## Calculated minimum direct gaps for crystals of space group Pm

The table below gives the minimum direct gaps of 7 crystals of space group Pm, calculated with HSEsol in VASP. The structures used here come from an earlier relaxation with PBEsol. The mean atomic mass comes from the formula of each crystal rather than from the calculations.

| crystal | minimum direct gap (eV) | mean atomic mass (u) |
|---|---|---|
| MgZnO2 | 3.381 | 30 |
| YAlN2 | 2.017 | 36 |
| Zr2TiPb3O9 | 4.110 | 66 |
| Al5Ga2InSb2As6 | 1.373 | 68 |
| ZrCu2PbS4 | 0.908 | 69 |
| ZrCu2PbSe4 | 0.705 | 93 |
| ZrCu2PbTe4 | 0.406 | 117 |

Crystals with a higher mean atomic mass tend to have a smaller minimum direct gap. One exception is Zr2TiPb3O9. Its mean atomic mass of 66 u is higher than the 30 u of MgZnO2, but its minimum direct gap, 4.110 eV, is larger than that of MgZnO2, 3.381 eV. On average, the minimum direct gap is 0.673 eV for the 3 crystals that contain copper, and 2.720 eV for the rest. Among these crystals, Zr2TiPb3O9 has the largest minimum direct gap (4.110 eV) and ZrCu2PbTe4 the smallest (0.406 eV).